**Density of states near the Fermi level and Fermi velocity in a set of crystals of three elements**

Here are 8 crystals of three elements. The columns show density of states near the Fermi level and Fermi velocity. These are calculated values. The method is RPBE, and the program is Elk 10.4.9. The crystal structures were relaxed beforehand with PBE. The mean atomic mass comes straight from the chemical formula. It is not part of the calculations.

| crystal | structure | DOS within 0.2 eV of the Fermi level (states/eV per atom) | mean atomic mass (u) | mean Fermi velocity (×10⁵ m/s) |
|---|---|---|---|---|
| TaWGe2 | R-3m | 0.85 | 127.5 | 3.8 |
| NbGaCo2 | P4/mmm | 0.74 | 70.1 | 3.8 |
| TiNbCo2 | P4/mmm | 0.73 | 64.7 | 3.1 |
| Hg2SeS | R-3m | 0.50 | 128.1 | 4.9 |
| TiWGe2 | Pmm2 | 0.43 | 94.2 | 5.6 |
| Mg2AgAu | Heusler | 0.28 | 88.4 | 12.4 |
| CdCuO2 | P4/mmm | 0.19 | 52.0 | 6.1 |
| CaCuO2 | P4/mmm | 0.18 | 33.9 | 6.6 |

The density of states near the Fermi level tends to go against the Fermi velocity. Crystals whose Fermi velocity is higher mostly have a density of states near the Fermi level that is lower. Not every pair fits. TaWGe2 has the higher Fermi velocity, 3.8 ×10⁵ m/s compared with 3.1 ×10⁵ m/s for TiNbCo2. Its density of states near the Fermi level, 0.85 states/eV per atom, is higher than the 0.73 states/eV per atom of TiNbCo2. Mg2AgAu has the highest Fermi velocity in the table, at 12.4 ×10⁵ m/s. TiNbCo2 has the lowest, at 3.1 ×10⁵ m/s.